Overview of work function, maximum atomic orbital moment, maximum atomic spin moment and density of states near the Fermi level in films that contain manganese

The values below are work function, maximum atomic orbital moment, maximum atomic spin moment and density of states near the Fermi level of 8 films that contain manganese, computed with PBEsol+SOC as implemented in VASP 6.6.1. The crystal structures were relaxed beforehand with a different method, PBEsol.

| crystal | crystal structure | film | work function (eV) | max. orbital moment of an atom (μB) | max. spin moment of an atom (μB) | DOS within 0.2 eV of the Fermi level (states/eV per atom) |
|---|---|---|---|---|---|---|
| Mn2PdPt(110) | Pmmm | 4.4 Å | 4.571 | 0.062 | 3.94 | 0.46 |
| Mn2GaCo(110) | F-43m | 4.0 Å | 4.308 | 0.061 | 3.72 | 0.66 |
| MnAlCo2(110) | Heusler | 6.0 Å | 4.771 | 0.037 | 3.08 | 1.01 |
| Mn2Fe5Si7(110) | – | 14 Å, Mn at the surface | 4.855 | 0.027 | 1.43 | 0.48 |
| MnAl(101) | P4/mmm | 6.4 Å | 4.681 | 0.017 | 2.75 | 0.76 |
| MnGaNi2(100) | I4/mmm | 3.7 Å | 4.382 | 0.017 | 3.85 | 0.60 |
| YMnS2(001) | – | 11 Å, Mn at the surface | 4.311 | 0.014 | 4.08 | 0.41 |
| Mn2Al3B10(10-11) | – | 10 Å, Mn at the surface | 4.706 | 0.007 | 3.04 | 0.30 |

The maximum atomic spin moment generally runs against the work function: a larger work function mostly comes with a smaller maximum atomic spin moment. Compare Mn2PdPt(110) and Mn2GaCo(110): the work function is 4.571 eV for Mn2PdPt(110) and 4.308 eV for Mn2GaCo(110), yet the maximum atomic spin moment of Mn2PdPt(110), 3.94 μB, is larger than that of Mn2GaCo(110), 3.72 μB. A further exception is MnAlCo2(110), which has a larger work function than MnAl(101) (4.771 eV against 4.681 eV) but a larger maximum atomic spin moment (3.08 μB against 2.75 μB). The largest maximum atomic spin moment in the table belongs to YMnS2(001) (4.08 μB), the smallest to Mn2Fe5Si7(110) (1.43 μB).